## Table of maximum atomic spin moment and lattice parameter a for crystals of space group Imma

Below are 18 crystals of space group Imma with their maximum atomic spin moment and lattice parameter a. Every value comes from a PBE+U calculation in VASP 6.6.1.

```
crystal    max. spin moment of an atom (μB)  a (Å)
Li2MnNiO4                               3.1   5.80
MnCoNiO4                                3.2   5.88
VCrCoO4                                 2.9   6.00
MnNiGeO4                                4.6   6.05
MnAgMoO4                                4.6   6.36
RbMnPdF5                                4.6   6.52
KAlCoF6                                 2.8   7.13
RbMgMnF6                                3.8   7.21
CsMnNiF6                                3.9   7.26
RbCrFeF6                                3.8   7.32
RbZnFeF6                                4.4   7.32
RbCdNiF6                                1.1   7.37
RbMn2F6                                 4.6   7.50
CrNiCu2F7                               3.0   7.51
Li2ScCoF7                               2.8   7.54
CsMnCrF6                                4.7   7.54
MnInAg2F7                               4.7   7.78
K2CrCdF7                                2.9   7.87
```

In this table, the maximum atomic spin moment and the lattice parameter a show no clear relation. The 10 crystals that contain manganese have a mean maximum atomic spin moment of 4.2 μB, the others one of 3.0 μB.